### Mean nearest-neighbour distance and lattice parameter c of crystals of the WC type

Here we look at 19 crystals of the WC type. Their mean nearest-neighbour distance and lattice parameter c were calculated with SevenNet-l3i5 in SevenNet and are given in the table. The column with the mean atomic mass needs no calculation, since the formula fixes it.

| crystal | mean atomic mass (u) | mean nearest-neighbour distance (Å) | c (Å) |
|---|---|---|---|
| CrC | 32.00 | 2.0406 | 2.62 |
| VN | 32.47 | 2.0644 | 2.65 |
| TiN | 30.94 | 2.1591 | 2.74 |
| MoN | 54.98 | 2.1935 | 2.85 |
| NbN | 53.46 | 2.2476 | 2.90 |
| TaN | 97.48 | 2.2388 | 2.90 |
| NbC | 52.46 | 2.2858 | 2.91 |
| InP | 72.90 | 2.8154 | 3.45 |
| RuSi | 64.58 | 2.4667 | 3.57 |
| AlCo | 42.96 | 2.4452 | 3.64 |
| ZrTe | 109.41 | 2.9372 | 3.90 |
| AlCu | 45.26 | 2.6013 | 4.12 |
| NiCu | 61.12 | 2.5002 | 4.15 |
| LiPd | 56.68 | 2.6433 | 4.18 |
| AlAg | 67.43 | 2.7775 | 4.34 |
| LiIr | 99.58 | 2.6714 | 4.41 |
| PtMo | 145.52 | 2.7843 | 4.51 |
| CoAg | 83.40 | 2.7119 | 4.58 |
| TiAg | 77.87 | 2.8758 | 4.99 |

As a rule of thumb for this table, the lattice parameter c is larger in crystals whose mean nearest-neighbour distance is larger. The tendency does not hold everywhere. Compare InP and NiCu: the mean nearest-neighbour distance is 2.8154 Å for InP and 2.5002 Å for NiCu, while the lattice parameter c is 3.45 Å for InP and 4.15 Å for NiCu, so the lattice parameter c of InP is smaller.